In the table, calculated values of the maximum shift of a host atom, defect formation energy and outward shift of the neighbours are given for 14 point defects in crystals that contain selenium. The calculations were performed with UPET at the PET-OMat-S level.

| crystal | crystal structure | defect | max. shift of a host atom (Å) | defect formation energy (eV) | mean outward shift of neighbours (Å) |
|---|---|---|---|---|---|
| SrGa2Se4 | Cccm | Ga vacancy, cell of 27 atoms | 0.72 | 3.4 | −0.171 |
| Cd4Se3S | P-43m | S vacancy, cell of 31 atoms | 0.69 | 2.6 | −0.072 |
| ZnCdTeSe | P3m1 | Cd vacancy, cell of 35 atoms | 0.20 | 2.4 | −0.171 |
| Pb5SeS4 | C2/m | S-on-Pb antisite (next to 4 S and 2 Se), cell of 30 atoms | 0.31 | 2.4 | 0.042 |
| Ge6TeSe5 | Cm | Se vacancy (site 3 of 3), cell of 35 atoms | 0.65 | 2.2 | −0.250 |
| BaLiAgGeSe4 | I-4 | Se-on-Ge antisite, cell of 32 atoms | 0.16 | 2.2 | 0.154 |
| Sn2SeS3 | – | S vacancy, sheet, cell of 35 atoms | 0.63 | 1.4 | 0.116 |
| Ge4Te2SeS | Pm | Te-on-Se antisite, −1.5% biaxial strain in the (010) plane, cell of 32 atoms | 0.14 | 0.4 | 0.077 |
| Sb4Se5S | – | S-on-Se antisite (site 1 of 3), sheet, cell of 20 atoms | 0.09 | 0.0 | −0.055 |
| Cd3TeSeS | Imm2 | S-on-Se antisite, cell of 30 atoms | 0.10 | 0.0 | −0.089 |
| Pb2SeS | R-3m | Se-on-S antisite, cell of 28 atoms | 0.06 | 0.0 | 0.056 |
| Zn2Cd2Se3S | Pm | S-on-Se antisite (site 3 of 3), cell of 32 atoms | 0.09 | 0.0 | −0.089 |
| Sn4Se3S5 | R3m | S-on-Se antisite, cell of 24 atoms | 0.03 | 0.0 | −0.013 |
| In4SeS5 | C2 | S-on-Se antisite, cell of 40 atoms | 0.11 | −0.1 | −0.073 |

Of all entries, the Ga vacancy in SrGa2Se4 has the largest maximum shift of a host atom and the S-on-Se antisite in Sn4Se3S5 the smallest, with 0.72 Å and 0.03 Å respectively. A tendency is observed for the defect formation energy to be higher where the maximum shift of a host atom is larger. A departure from this tendency is seen for the S-on-Se antisite in In4SeS5 and the Se-on-S antisite in Pb2SeS. Although the maximum shift of a host atom of the S-on-Se antisite in In4SeS5 (0.11 Å) is larger than that of the Se-on-S antisite in Pb2SeS (0.06 Å), its defect formation energy is lower, at −0.1 eV against 0.0 eV. For the Se vacancy in Ge6TeSe5 relative to the Cd vacancy in ZnCdTeSe, too, the tendency is not observed. With 0.65 Å against 0.20 Å, the maximum shift of a host atom of the Se vacancy in Ge6TeSe5 is larger, whereas its defect formation energy of 2.2 eV is lower than the value of 2.4 eV found for the Cd vacancy in ZnCdTeSe. The energies given are for neutral defects, with atoms taken from or given to the pure elements.